### Table of defect formation energy and maximum gap near the Fermi level for point defects in crystals that contain sulfur

The defect formation energy and maximum gap near the Fermi level given here for 9 point defects in crystals that contain sulfur come from PBE+D3(BJ) calculations in the unnamed plane-wave code.

| crystal | crystal structure | defect | defect formation energy (eV) | max. gap near the Fermi level (eV) |
|---|---|---|---|---|
| BiSbS3 | P2_1/m | Li interstitial, cell of 31 atoms | -1.21 | 0.4 |
| Sn2SeS3 | P-3m1 | Se-on-Sn antisite (next to 4 S and 2 Se), cell of 36 atoms | 1.91 | 1.0 |
| W2SeS3 | P3m1 | Cu interstitial, +1% biaxial strain in the (0001) plane, cell of 25 atoms | 2.02 | 0.5 |
| Ga8Se5S3 | P3m1 | Ga vacancy (site 1 of 8), cell of 47 atoms | 3.26 | 0.9 |
| WSeS | Pm | Se vacancy (site 2 of 4), cell of 23 atoms | 3.14 | 0.3 |
| Pt2SnS6 | P-3m1 | Pt interstitial, cell of 37 atoms | 1.19 | 0.2 |
| Bi2SO5 | Aem2 | O interstitial, cell of 33 atoms | 0.91 | 2.0 |
| GaS | R-3m | Ga vacancy, +2.4% biaxial strain in the (0001) plane, cell of 51 atoms | 1.11 | 1.0 |
| SnS2 | CdI2 type | S vacancy, +1.6% biaxial strain in the (0001) plane, cell of 26 atoms | 1.20 | 0.5 |

Knowing the maximum gap near the Fermi level says little here about the defect formation energy. The largest maximum gap near the Fermi level belongs to the O interstitial in Bi2SO5 (2.0 eV), the smallest maximum gap near the Fermi level to the Pt interstitial in Pt2SnS6 (0.2 eV). Each defect is neutral, and its energy is for exchange of atoms with the pure elements.